Carbon vacancies in crystals that contain carbon: calculated outward shift of the neighbours and defect formation energy

We calculated the outward shift of the neighbours and defect formation energy of 20 carbon vacancies in crystals that contain carbon with SevenNet-0 as implemented in SevenNet, and the table that follows reports the values obtained.

```
crystal,crystal structure,defect,mean outward shift of neighbours (Å),defect formation energy (eV)
TaNb3C4,Pm-3m,"C vacancy (next to 4 Nb and 2 Ta), cell of 31 atoms",0.10,0.3
Si2SnC3,Imm2,"C vacancy (4-fold site), cell of 29 atoms",0.24,0.2
Sc3C2F,P-3m1,"C vacancy, cell of 23 atoms",0.07,1.7
TaNbC,P2/m,"C vacancy (next to 4 Nb and 2 Ta), cell of 23 atoms",0.00,1.7
SrC2,C2/c,"C vacancy, cell of 23 atoms",-0.29,2.7
HfTa3WC5,R3m,"C vacancy (site 3 of 5), cell of 29 atoms",0.08,0.6
W5Mo2C7,Cm,"C vacancy (site 6 of 7), cell of 41 atoms",0.06,0.5
NbSi5C6,P3m1,"C vacancy (site 2 of 6), cell of 47 atoms",0.04,2.7
Nb2AsC,P6_3/mmc,"C vacancy, cell of 31 atoms",0.03,1.4
Nb4C3N,Fmm2,"C vacancy (site 1 of 2), cell of 23 atoms",0.06,0.6
ZrNbCN,P4/mmm,"C vacancy, cell of 31 atoms",0.05,1.2
SiGePbC,R3m,"C vacancy, cell of 27 atoms",-0.22,-1.9
GeC7,P-43m,"C vacancy (next to 3 C and 1 Ge), cell of 31 atoms",-0.09,0.1
CO2,P4_12_12,"C vacancy, cell of 23 atoms",0.17,4.4
SiC,Imm2,"C vacancy, −3% biaxial strain in the (110) plane, cell of 31 atoms",-0.02,2.8
TaNbC2,R-3m,"C vacancy, cell of 27 atoms",0.08,0.5
TiSiC2,P3m1,"C vacancy (site 6 of 8), cell of 47 atoms",0.05,1.0
Si7SnC8,Cm,"C vacancy (site 5 of 8), cell of 31 atoms",0.20,2.6
GeC,zinc blende,"C vacancy, cell of 31 atoms",0.03,0.5
Zn5TeC2,P-62m,"C vacancy, −2% biaxial strain in the (0001) plane, cell of 23 atoms",-0.10,-1.3
```

Of all the crystals listed, the C vacancy in Si2SnC3 shows the largest outward shift of the neighbours (0.24 Å) and the C vacancy in SrC2 the smallest (-0.29 Å). No evident connection between the outward shift of the neighbours and the defect formation energy can be read from the table. Splitting the table into the 3 crystals that contain germanium and the rest, we obtain mean outward shift of the neighbours values of -0.09 Å and 0.05 Å, respectively.

The defects carry no charge, and their energies assume that atoms are exchanged with the pure elements.